For 12 fluorine-doped crystals that contain oxygen, the distance to the site's neighbours, substitution energy and change in volume per atom were calculated with r2SCAN. The program used was the unnamed code. The table below shows the results.

```
crystal	crystal structure	defect	mean distance to neighbours (Å)	substitution energy (eV)	change in volume (%)
CaNi4O8	R-3m	F-doped, cell of 26 atoms	2.078	-1.46	-0.339
CsO2	I4/mmm	F-doped, −2% biaxial strain in the (001) plane, cell of 24 atoms	1.492	-1.13	0.384
CaIrO3	Cmcm	F-doped, cell of 30 atoms	2.182	-0.78	0.558
SrRuTeO6	P312	F-doped, cell of 27 atoms	2.184	-0.60	1.018
SrTiO3	I4/mcm	F-doped, cell of 40 atoms	2.114	-0.58	0.676
Cu2GeO4	I4_1/amd	F-doped, cell of 28 atoms	2.108	-0.38	1.127
HfNb3O8	Immm	F-doped, cell of 24 atoms	2.270	0.30	0.751
Cu2O	Pn-3m	F-doped, cell of 24 atoms	2.002	1.34	2.981
MgZnO2	R-3m	F-doped, cell of 28 atoms	2.255	1.49	3.150
BaSrTa2O6	P4/mmm	F-doped, cell of 40 atoms	2.141	1.73	0.622
Ti2O	CdI2 type	F-doped, cell of 27 atoms	2.225	2.09	0.853
YPO4	I4_1/amd	F-doped, cell of 36 atoms	2.125	2.11	1.863
```

When the crystals are compared by change in volume per atom, those with a larger change in volume per atom mostly also have a higher substitution energy. Compare F-doped SrRuTeO6 and F-doped BaSrTa2O6. F-doped SrRuTeO6 has the larger change in volume per atom, 1.018 % against 0.622 %. Its substitution energy, however, is lower: -0.60 eV against 1.73 eV. A further exception is F-doped Cu2O compared with F-doped Ti2O. The change in volume per atom of F-doped Cu2O is larger (2.981 % versus 0.853 %), while its substitution energy is lower (1.34 eV versus 2.09 eV). F-doped YPO4 has the highest substitution energy, 2.11 eV. F-doped CaNi4O8 has the lowest, -1.46 eV.

All defects here carry no charge. Their energies refer to atoms exchanged with the pure elements.